Calculated band gap and ionisation energy of films that contain sulfur

The following 12 films that contain sulfur were calculated with WC, using SIESTA. For each crystal the table shows the band gap and ionisation energy.

```
crystal,crystal structure,film,band gap (eV),ionisation energy (eV)
KAuS(100),Cmcm,6.3 Å,2.12,4.6
Ge4SnTe4S(11-20),R3m,6.3 Å,0.54,4.8
La3B3S2O7(010),–,"8 Å, S at the surface",2.02,5.1
SnS(110),Pnma,7.5 Å,1.05,5.1
CuInS2(110),I-42d,5.9 Å,1.01,5.3
HgS(10-10),wurtzite,10.8 Å,0.78,5.5
Zn2TeS(11-20),R3m,8.1 Å,1.99,5.5
CdZnS2(11-20),R3m,6.0 Å,2.25,5.8
Cd3Se2S(10-10),–,"11 Å, S at the surface",1.38,5.9
CdS(110),zinc blende,16.5 Å,1.52,5.9
Mg2Zn2SeS3(11-20),P3m1,7.9 Å,2.86,6.1
SnS2(110),I-42d,9.7 Å,1.37,6.3
```

SnS2(110) has the highest ionisation energy in the table (6.3 eV), and KAuS(100) the lowest (4.6 eV). We see no clear trend connecting the ionisation energy to the band gap here.